## How crystals that contain hafnium compare in volume per atom and density

What follows are the calculated volume per atom and density of 6 crystals that contain hafnium. The method was PBE, and the program was the unnamed code.

```
crystal,volume per atom (Å³),density (g/cm³)
HfF (zinc blende),16.6,9.85
Hf3F2 (P6/mmm),22.4,8.50
Hf5C3 (Cmmm),19.5,9.87
Hf5S3 (P-6m2),18.9,10.86
Hf3Ta2O (P6/mmm),30.3,8.34
Hf2O3 (P2_1),13.4,10.06
```

Of all the crystals here, Hf3Ta2O has the largest volume per atom, at 30.3 Å³. Hf2O3 has the smallest, at 13.4 Å³. The density and the volume per atom mostly pull in opposite directions. A higher density usually comes with a smaller volume per atom. Hf5C3 and HfF go against this tendency. Hf5C3 has the higher density, 9.87 g/cm³ against 9.85 g/cm³. Yet its volume per atom is larger, 19.5 Å³ against 16.6 Å³. To get a density, divide the mean atomic mass by the volume per atom. Mass is in u and volume in Å³. The result times 1.6605 is the density in g/cm³. PBE usually gives volumes slightly larger than measured ones. Its densities therefore come out slightly too low.